## Maximum atomic spin moment and gap between filled and empty levels for a set of point defects in crystals that contain tellurium: calculated values

For 6 point defects in crystals that contain tellurium, the maximum atomic spin moment and gap between filled and empty levels were calculated with r2SCAN using VASP. The results are collected in the following table. The atomic positions and cell parameters were fixed at the result of a preceding relaxation with PBE.

| crystal | crystal structure | defect | max. spin moment of an atom (μB) | gap between filled and empty levels (eV) |
|---|---|---|---|---|
| TeO2 | P4_32_12 | P-doped, cell of 24 atoms | 0.34 | 0.356 |
| CsRbTeBr6 | F-43m | Rb vacancy, cell of 35 atoms | 0.03 | 0.000 |
| Na2Te | antifluorite | Na vacancy, cell of 23 atoms | 0.12 | 0.000 |
| MgTe | wurtzite | Mg vacancy, −0.5% biaxial strain in the (0001) plane, cell of 35 atoms | 0.23 | 0.000 |
| Li3SbTe4 | P-43m | Te-on-Sb antisite, cell of 32 atoms | 0.13 | 0.314 |
| Li2GeTeO6 | R3 | Te vacancy, cell of 39 atoms | 0.69 | 1.057 |

Crystals with a larger gap between filled and empty levels tend to have a larger maximum atomic spin moment as well, although the relation is not strict. Not every pair follows the trend, however. The Te-on-Sb antisite in Li3SbTe4 has a larger gap between filled and empty levels than the Mg vacancy in MgTe, with 0.314 eV compared with 0.000 eV, but its maximum atomic spin moment of 0.13 μB is smaller than the 0.23 μB of the Mg vacancy in MgTe.